### Crystals of space group I4/mmm: maximum atomic spin moments

We calculated maximum atomic spin moments for 7 crystals of space group I4/mmm with RPBE, using VASP, and put the results in the table below. All structures had already been relaxed with PBEsol before these calculations. The mean atomic mass is fixed by the formula alone and isn't an output of the calculations.

| crystal | max. spin moment of an atom (μB) | mean atomic mass (u) |
|---|---|---|
| BaMnSb2 | 3.5 | 108.95 |
| Sr2IrS2O2 | 0.5 | 66.23 |
| AlInCoNi | 0.7 | 64.86 |
| CoCu2 | 1.6 | 62.01 |
| Rb3MnF6 | 3.7 | 42.53 |
| Rb3CrF6 | 2.8 | 42.24 |
| YAl8Fe4 | 1.5 | 40.63 |

There's no obvious trend connecting maximum atomic spin moment with mean atomic mass in these data. Rb3MnF6 has the largest maximum atomic spin moment here, 3.7 μB. At the other end is Sr2IrS2O2, with 0.5 μB.